**Crystals of space group C222: densities**

This section reports densities of 8 crystals of space group C222, computed with PET-MAD-S 1.6 in UPET. The mean atomic mass requires no calculation beyond the formula of each crystal.

| crystal | density (g/cm³) | mean atomic mass (u) |
|---|---|---|
| Ti2SiGe | 5.0 | 49.1 |
| Ti2WSi6 | 6.1 | 49.8 |
| Al8Cu3Ru | 4.7 | 42.3 |
| Ga2In4As4PN | 5.5 | 78.6 |
| HfSi2O6 | 3.6 | 36.7 |
| TiMo2Si6 | 5.6 | 45.4 |
| Zr3HfO8 | 5.6 | 48.3 |
| TiSi3O8 | 3.9 | 21.7 |

Of the crystals listed, Ti2WSi6 has the highest density, at 6.1 g/cm³, and HfSi2O6 the lowest, at 3.6 g/cm³. In general, the mean atomic mass is higher where the density is higher. The relation is a tendency, not a rule. A counterexample is TiMo2Si6 against Ti2SiGe: its density is higher (5.6 g/cm³ against 5.0 g/cm³), but its mean atomic mass of 45.4 u is lower than the 49.1 u of Ti2SiGe. Despite its heavier atoms, Ti2SiGe has the lower density. Its atoms take up more room (16.34 Å³ against 13.38 Å³ for TiMo2Si6), and density is mean atomic mass divided by volume per atom. Ga2In4As4PN and TiMo2Si6 have nearly the same density (5.5 g/cm³ and 5.6 g/cm³) but clearly different mean atomic masses (78.6 u and 45.4 u). For the 3 crystals in the table that contain oxygen, the density averages 4.4 g/cm³. The remaining crystals average 5.4 g/cm³.